The entries of the following table give the minimum optical phonon frequency and density of states near the Fermi level of 10 crystals that contain niobium, as computed with PBEsol in VASP 6.6.1.

| crystal | structure | min. optical phonon at Γ (cm⁻¹) | DOS within 0.2 eV of the Fermi level (states/eV per atom) |
|---|---|---|---|
| TaNb3N4 | Pmm2 | 180.9 | 0.19 |
| BaCaNb2O6 | Fm-3m | -100.3 | 0.25 |
| HfNbSn2O6 | P4/mmm | -131.6 | 0.34 |
| NbW4 | I4/mmm | 108.1 | 0.34 |
| NbSi3C4 | R3m | 40.1 | 0.39 |
| HfNbW2N4 | P3m1 | 61.2 | 0.46 |
| Nb3Cu | Cmmm | 89.2 | 0.79 |
| TaNb2C3 | R32 | 160.2 | 0.80 |
| Nb3Al2W3 | R32 | 77.0 | 0.93 |
| NbIr | Pmma | 70.7 | 0.98 |

No clear relation between the density of states near the Fermi level and the minimum optical phonon frequency is apparent in this table. Among all entries, the highest minimum optical phonon frequency is found for TaNb3N4 and the lowest minimum optical phonon frequency for HfNbSn2O6, with values of 180.9 cm⁻¹ and -131.6 cm⁻¹ respectively. It is worth reading the phonon table with one convention in mind. Imaginary frequencies are listed as negative numbers, and a structure that has one is not stable in this form.